Defect formation energy, gap between filled and empty levels and maximum shift of a host atom of tin interstitials: calculated values

Listed below are 10 tin interstitials with their defect formation energy, gap between filled and empty levels and maximum shift of a host atom. These are calculated values, obtained with PBEsol in VASP 6.6.1.

| crystal | crystal structure | defect | defect formation energy (eV) | gap between filled and empty levels (eV) | max. shift of a host atom (Å) |
|---|---|---|---|---|---|
| Sn4Se3S5 | Cm | Sn interstitial, cell of 25 atoms | -0.35 | 0.000 | 0.32 |
| SiGe2Sn3N8 | Pm | Sn interstitial, cell of 29 atoms | 2.16 | 0.034 | 0.57 |
| Sn2TeSe | R-3m | Sn interstitial, cell of 29 atoms | 2.38 | 0.000 | 0.92 |
| Si7Sn | R3m | Sn interstitial, cell of 33 atoms | 2.59 | 0.000 | 2.20 |
| Si3Sn | P-4m2 | Sn interstitial, cell of 33 atoms | 2.60 | 0.000 | 2.55 |
| SrSn2As2 | R-3m | Sn interstitial, +1.6% biaxial strain in the (0001) plane, cell of 36 atoms | 2.66 | 0.063 | 1.72 |
| Zn3CdSn2O8 | Imm2 | Sn interstitial, cell of 29 atoms | 3.84 | 0.526 | 1.73 |
| SnC | P3m1 | Sn interstitial, cell of 31 atoms | 5.97 | 0.230 | 0.92 |
| Mg2GeSnO6 | R3 | Sn interstitial, cell of 41 atoms | 6.54 | 1.722 | 0.74 |
| Ba2TiSnO6 | Fm-3m | Sn interstitial, cell of 31 atoms | 8.72 | 0.819 | 1.20 |

The defect formation energy and the gap between filled and empty levels tend to rise together: crystals with a higher defect formation energy mostly show a larger gap between filled and empty levels. This does not hold for the Sn interstitial in Si3Sn and the Sn interstitial in SiGe2Sn3N8. The defect formation energy of the Sn interstitial in Si3Sn is higher, at 2.60 eV against 2.16 eV, but its gap between filled and empty levels is smaller, at 0.000 eV against 0.034 eV. Averaged over the 3 crystals that contain oxygen, the gap between filled and empty levels is 1.022 eV. For the remaining crystals it is 0.047 eV.

The defect energies are for neutral defects, with atoms exchanged with the pure elements.